Volume per atom, formation energy and density of crystals of four elements

For 8 crystals of four elements, the volume per atom, formation energy and density were calculated with r2SCAN, using VASP, and the results are collected in the following table. The mean atomic mass given in the table is not a result of the calculations but follows directly from the formula.

```
crystal             volume per atom (Å³)  mean atomic mass (u)  formation energy (eV/atom)  density (g/cm³)
Ti2Ta4WC7 (Cm)                     10.78                  77.7                       −0.74             12.0
LuVPb2O6 (P4/mmm)                  13.53                  73.6                       −2.18              9.0
Ti2TaVSi4 (Pmmm)                   14.37                  55.0                       −0.40              6.4
BaSrTiO4 (I4mm)                    14.64                  48.1                       −3.31              5.5
GaIn3Sb2As2 (Pmm2)                 30.26                 100.9                       −0.28              5.5
Cd2SnPb2Te5 (R3m)                  31.53                 139.6                       −0.41              7.4
Cs2CuPbBr6 (Fm-3m)                 33.63                 101.6                       −1.40              5.0
Cs2NaLaBr6 (Fm-3m)                 38.86                  90.7                       −2.24              3.9
```

The density is highest for Ti2Ta4WC7, at 12.0 g/cm³, and lowest for Cs2NaLaBr6, at 3.9 g/cm³. A higher density is, for the most part, accompanied by a smaller volume per atom. Cd2SnPb2Te5 departs from this trend. Its density is higher than that of BaSrTiO4 (7.4 g/cm³ against 5.5 g/cm³), yet its volume per atom is larger (31.53 Å³ against 14.64 Å³). Cd2SnPb2Te5 has the larger volume per atom yet the higher density. This is explained by its mean atomic mass, 139.6 u as opposed to 48.1 u for BaSrTiO4, since density is simply the mean atomic mass over the volume per atom.